**Films with (010) faces that contain phosphorus: ionisation energy, electron affinity and band gap**

Using GPAW with HSE06@PBE, the ionisation energy, electron affinity and band gap were calculated for 15 films with (010) faces that contain phosphorus. The table shows the results. Structures were not relaxed with the method used here but earlier, with PBEsol.

```
crystal             crystal structure    film  ionisation energy (eV)  electron affinity (eV)  band gap (eV)
Mg2Be4P3N(010)                     Cm   3.5 Å                     5.8                    2.63            3.2
Al3Ga2As3P2(010)                   Cm   4.0 Å                     6.0                    3.43            2.6
Al2Ga3AsP4(010)                    Cm   3.9 Å                     6.1                    3.45            2.7
Al2Ga2SbAsP2(010)                  Cm   4.0 Å                     5.9                    3.46            2.4
AlGa2In3As3P3(010)                 Cm  18.3 Å                     5.2                    3.78            1.4
Ga5AsP4(010)                       Cm   7.8 Å                     5.7                    3.86            1.9
AlGa2As2P(010)                   Imm2  11.9 Å                     5.5                    3.96            1.6
Al3As2P(010)                       Cc  11.9 Å                     5.9                    4.17            1.7
Ga2InAsP2(010)                   Imm2  18.0 Å                     5.4                    4.19            1.2
Al2GaIn2P5(010)                    Cm   6.0 Å                     5.9                    4.66            1.3
Ga5As3P2(010)                      Cm   5.9 Å                     5.5                    4.67            0.8
Ga4SbAsP2(010)                     Cm   6.0 Å                     5.4                    4.68            0.7
Al2GaP3(010)                     Imm2   5.8 Å                     6.0                    4.79            1.2
AlGa4InAs2P4(010)                  Cm   5.9 Å                     5.6                    4.89            0.7
Al3AsP2(010)                     Imm2   5.9 Å                     5.8                    4.97            0.8
```

On the whole, the electron affinity is smaller where the band gap is larger. The tendency does not hold for Al3As2P(010) and AlGa2In3As3P3(010): Al3As2P(010) has the larger band gap, 1.7 eV against 1.4 eV, but a larger electron affinity, 4.17 eV against 3.78 eV.